The data set covers 9 crystals of space group I4/m. For each of them it gives the elastic constant C44, maximum zone-centre phonon frequency without LO shift, Poisson's ratio and density, calculated with PBE using VASP.

| crystal | C44 (GPa) | max. phonon at Γ, no LO shift (cm⁻¹) | Poisson's ratio | density (g/cm³) |
|---|---|---|---|---|
| Ba2CaWO6 | 1.31 | 788.4 | 0.410 | 6.5 |
| Ba2CaMoO6 | 12.22 | 757.2 | 0.364 | 5.6 |
| YAl4N5 | 100.68 | 732.7 | 0.258 | 4.5 |
| YSc4N5 | 150.57 | 553.7 | 0.195 | 4.6 |
| Sc4InN5 | 149.72 | 534.4 | 0.218 | 5.1 |
| YIn4N5 | 108.98 | 515.4 | 0.254 | 7.6 |
| Mg4ZnO5 | 128.94 | 512.1 | 0.223 | 4.2 |
| Mg4ZnS5 | 53.42 | 285.6 | 0.233 | 3.0 |
| Mg4ZnSe5 | 42.24 | 223.0 | 0.235 | 4.5 |

Of all entries, Ba2CaWO6 has the highest Poisson's ratio (0.410) and YSc4N5 the lowest (0.195). Crystals with a higher elastic constant C44 mostly have a lower Poisson's ratio, though not every pair follows this. One exception is YAl4N5: its elastic constant C44 is higher than that of Mg4ZnSe5 (100.68 GPa against 42.24 GPa), yet its Poisson's ratio is higher, at 0.258 against 0.235. The 3 crystals that contain oxygen have a mean Poisson's ratio of 0.332. For the others, the mean is 0.232.